Computed formation energy, mean nearest-neighbour distance and density for crystals that contain lithium

The table below lists the formation energy, mean nearest-neighbour distance and density of 9 crystals that contain lithium, calculated with PBEsol in Quantum ESPRESSO. The formula alone determines the mean atomic mass, so that column is not a result of the calculations.

```
crystal,structure,formation energy (eV/atom),mean nearest-neighbour distance (Å),mean atomic mass (u),density (g/cm³)
LiZnC12,P6/mmm,0.064,1.65,15.46,2.20
LiHf2AlO6,Pmm2,-2.933,1.97,48.69,6.40
Li2ZrNiS4,P2/m,-1.167,2.37,36.50,3.68
LiCrS2,C2/m,-1.043,2.42,30.76,3.42
LiZnP,half-Heusler,-0.553,2.45,34.43,3.77
LiNbBr3,P6_3/mmc,-0.930,2.50,67.91,3.53
LiScTe2,R3m,-0.889,2.70,76.77,3.94
LiAg2Sn,Heusler,-0.259,2.83,85.35,8.15
Li5In4,P-3m1,-0.330,2.86,54.89,4.86
```

The largest mean nearest-neighbour distance in the table belongs to Li5In4 (2.86 Å), the smallest to LiZnC12 (1.65 Å). Compare the mean nearest-neighbour distance and mean atomic mass columns: a larger mean nearest-neighbour distance tends to go with a higher mean atomic mass. Not every pair follows this. For LiCrS2 and LiHf2AlO6 the mean nearest-neighbour distance is 2.42 Å and 1.97 Å, and the mean atomic mass is 30.76 u and 48.69 u, so LiCrS2 has the larger mean nearest-neighbour distance but the lower mean atomic mass. For LiAg2Sn the mean nearest-neighbour distance is 2.83 Å and the mean atomic mass 85.35 u. For Li5In4 these are 2.86 Å and 54.89 u: nearly the same mean nearest-neighbour distance, clearly different mean atomic mass.